### Band gap, elastic constant C11 and elastic constant C33 of crystals of space group R-3m that contain fluorine

Using PBEsol in GPAW 26.7.0, we obtained the band gap, elastic constant C11 and elastic constant C33 of 8 crystals of space group R-3m that contain fluorine. The table shows them.

| crystal | band gap (eV) | C11 (GPa) | C33 (GPa) |
|---|---|---|---|
| BaSiF6 | 7.530 | 106.27 | 133 |
| BaCaF4 | 6.430 | 94.11 | 119 |
| BaGeF6 | 5.710 | 91.80 | 129 |
| BaTiF6 | 4.504 | 96.64 | 114 |
| SrPbF4 | 4.420 | 110.51 | 109 |
| BaCdF4 | 3.831 | 86.88 | 121 |
| LaAgF4 | 2.296 | 123.03 | 65 |
| NaAgF2 | 1.274 | 68.81 | 104 |

The elastic constant C11 ranges from 68.81 GPa for NaAgF2 to 123.03 GPa for LaAgF4. The elastic constant C33 does not follow the elastic constant C11 in any clear way here. PBEsol usually underestimates band gaps compared with measurement.